The maximum atomic spin moment and density of states near the Fermi level of 10 point defects in crystals that contain manganese were calculated with PBE in GPAW, and the results are collected in the following table.

| crystal | crystal structure | defect | max. spin moment of an atom (μB) | DOS within 0.4 eV of the Fermi level (states/eV per atom) |
|---|---|---|---|---|
| MnCu2SnS4 | I-42m | 25% Br | 3.90 | 0.286 |
| Mn2CoCuSb2 | R3m | Mn vacancy (4-fold site), cell of 23 atoms | 3.57 | 0.435 |
| MnGaCo2 | Heusler | Ga-on-Co antisite, cell of 32 atoms | 2.68 | 0.594 |
| MnSn2 | I4/mcm | 12.5% Mo | 2.54 | 0.638 |
| Mn2Al5 | P4/mbm | 25% Zn | 1.98 | 0.457 |
| Mn2ZnSe4 | spinel | Zn vacancy, cell of 27 atoms | 3.62 | 0.443 |
| MgMnGe | P4/nmm | Mg vacancy, cell of 23 atoms | 2.17 | 0.583 |
| Mn2Al2GaGe | P4mm | Mn vacancy, cell of 23 atoms | 2.22 | 0.467 |
| MnAu2 | I4/mmm | Ag-doped, cell of 27 atoms | 3.81 | 0.356 |
| MnAl4Cu | I422 | Mn-on-Al antisite, cell of 24 atoms | 3.38 | 0.477 |

- The maximum atomic spin moment ranges from 1.98 μB for Mn2Al5 with 25% Zn up to 3.90 μB for MnCu2SnS4 with 25% Br.
- The density of states near the Fermi level and the maximum atomic spin moment tend to move in opposite directions: where the density of states near the Fermi level is higher, the maximum atomic spin moment is usually smaller.
- One exception is the Ga-on-Co antisite in MnGaCo2 compared with Mn2Al5 with 25% Zn. Its density of states near the Fermi level of 0.594 states/eV per atom exceeds the 0.457 states/eV per atom of Mn2Al5 with 25% Zn, while its maximum atomic spin moment of 2.68 μB is larger than the 1.98 μB of Mn2Al5 with 25% Zn.
- Taking the 3 crystals that contain copper as one group, we find a mean maximum atomic spin moment of 3.62 μB, and for all other crystals 2.72 μB.